## Calculated outward shift of the neighbours, maximum gap near the Fermi level and maximum shift of a host atom for point defects in crystals that contain bismuth

Each row gives one of 10 point defects in crystals that contain bismuth, with the outward shift of the neighbours, maximum gap near the Fermi level and maximum shift of a host atom calculated with PBE+D3(BJ) in Quantum ESPRESSO 7.5.

| crystal | crystal structure | defect | mean outward shift of neighbours (Å) | max. gap near the Fermi level (eV) | max. shift of a host atom (Å) |
|---|---|---|---|---|---|
| BiI | C2/m | I vacancy (site 1 of 2), cell of 23 atoms | -0.385 | 0.56 | 0.48 |
| BiSeBr | Pnma | Bi vacancy, cell of 23 atoms | -0.348 | 0.79 | 1.90 |
| Bi3SbTe6 | R3m | Te vacancy (site 4 of 6), cell of 29 atoms | -0.220 | 0.37 | 0.24 |
| BiSCl | Pnma | S vacancy, cell of 23 atoms | -0.211 | 1.55 | 0.49 |
| Bi4Te3S3 | R3m | Bi-on-Te antisite (site 1 of 3), cell of 30 atoms | -0.060 | 0.21 | 0.12 |
| BiSb3Te6 | R3m | Sb vacancy (site 2 of 3), cell of 29 atoms | -0.042 | 0.26 | 0.18 |
| BiTe | P-3m1 | Bi vacancy (site 1 of 3), cell of 35 atoms | -0.036 | 0.29 | 0.21 |
| BiSbTe3 | R-3m | Bi vacancy, cell of 29 atoms | -0.011 | 0.27 | 0.45 |
| PbBi4Te7 | P-3m1 | Pb-on-Bi antisite (site 1 of 2), cell of 36 atoms | 0.043 | 0.33 | 0.05 |
| CuBiSCl2 | Cmcm | Bi-on-S antisite, cell of 30 atoms | 0.351 | 0.39 | 0.81 |

At 1.55 eV, the maximum gap near the Fermi level of the S vacancy in BiSCl is the largest in the table. That of the Bi-on-Te antisite in Bi4Te3S3, at 0.21 eV, is the smallest. Crystals with a larger maximum shift of a host atom tend to have a larger maximum gap near the Fermi level, though not in every case. One exception is the Sb vacancy in BiSb3Te6. It has a larger maximum shift of a host atom than the Pb-on-Bi antisite in PbBi4Te7, 0.18 Å against 0.05 Å, but a smaller maximum gap near the Fermi level, 0.26 eV against 0.33 eV. Averaged over the 6 crystals that contain tellurium, the maximum gap near the Fermi level is 0.29 eV, against 0.82 eV for the rest.